Effective hole mass and density calculated for crystals of space group Pm that contain phosphorus

Using VASP, we computed the effective hole mass and density of 7 crystals of space group Pm that contain phosphorus at the PBEsol level. The results are listed in the table.

| crystal | hole mass (mₑ) | density (g/cm³) |
|---|---|---|
| Al2GaIn2As2P3 | 0.2 | 4.26 |
| Al2Ga4SbP5 | 0.3 | 3.92 |
| Al6Sb3As2P | 0.2 | 3.84 |
| AlIn7AsP7 | 0.1 | 4.65 |
| BiSbAsPO8 | 0.9 | 5.58 |
| Al6Sb4AsP | 0.2 | 3.93 |
| AlGa5P6 | 0.2 | 3.85 |

The density does not follow the effective hole mass in any clear way across the table.